## Maximum atomic spin moment and mean nearest-neighbour distance of crystals that contain nickel

The table below lists maximum atomic spin moment and mean nearest-neighbour distance for 15 crystals that contain nickel, calculated with PBEsol in the unnamed plane-wave code.

```
crystal                max. spin moment of an atom (μB)  mean nearest-neighbour distance (Å)
Na2GaNiF7 (Imma)                                    1.6                                1.990
ScMnNi2P2 (Pmc2_1)                                  2.9                                2.324
Mn3Ni2Si (Fd-3m)                                    3.2                                2.371
MnFe3CoNi3 (Pmm2)                                   2.8                                2.395
Co3Ni8Pt (C2/m)                                     1.7                                2.451
MnFe4Ni5 (P2/m)                                     2.5                                2.455
MnNi6Pt (Pmm2)                                      3.2                                2.485
Ni6PdPt (Pmm2)                                      0.7                                2.486
Mn5Ni4Pt (P4/mmm)                                   3.5                                2.506
Mn3FeNi3Pt (P-4m2)                                  3.1                                2.513
CoNiPt4 (P4/nmm)                                    2.0                                2.596
YCoNi (Imma)                                        0.9                                2.609
CoNiPt2 (P4/mmm)                                    1.9                                2.613
Ni2Pt7Ir (Cm)                                       0.7                                2.630
TbNiSb (half-Heusler)                               5.9                                2.715
```

No clear connection between the maximum atomic spin moment and the mean nearest-neighbour distance is apparent in these data.